Using the unnamed code with PBEsol, the c-axis Drude plasma energy, c-axis product of resistivity and mean free path and electron mean free path at 300 K were calculated for 13 crystals of two elements, and the table below gives the values. The mean atomic mass follows from the chemical formula alone and is not a result of the calculations.

| crystal | structure | c-axis Drude plasma energy (eV) | c-axis product of resistivity and mean free path (×10⁻¹⁶ Ω m²) | electron mean free path at 300 K (nm) | mean atomic mass (u) |
|---|---|---|---|---|---|
| InAu3 | I4/mmm | 6.872 | 12.70 | 10.43 | 176.43 |
| RhIr | R-3m | 9.577 | 3.82 | 7.65 | 147.56 |
| LiTi2 | I4/mmm | 3.722 | 13.99 | 6.58 | 34.22 |
| CuRh | P-3m1 | 5.665 | 7.88 | 7.27 | 83.23 |
| CoW | P4/mmm | 5.575 | 8.88 | 11.60 | 121.39 |
| Au3Pt | I4/mmm | 7.210 | 9.66 | 45.23 | 196.50 |
| MoSb | WC type | 4.726 | 13.72 | 7.95 | 108.86 |
| NiCu3 | P4/mmm | 6.379 | 8.22 | 26.16 | 62.33 |
| NiCu3 | I4/mmm | 6.491 | 7.30 | 36.74 | 62.33 |
| Al5Ag | P4/mmm | 7.599 | 10.30 | 14.63 | 40.46 |
| TaAl3 | P4/mmm | 4.752 | 17.61 | 9.53 | 65.47 |
| Ta2Re3 | R-3m | 6.521 | 9.03 | 7.05 | 184.11 |
| Ru5Mo | P-6m2 | 6.685 | 5.72 | 5.62 | 100.22 |

Au3Pt has the longest electron mean free path at 300 K in the table, 45.23 nm, and Ru5Mo the shortest electron mean free path at 300 K, 5.62 nm. Within this set, the electron mean free path at 300 K and the c-axis Drude plasma energy do not follow each other in any clear way.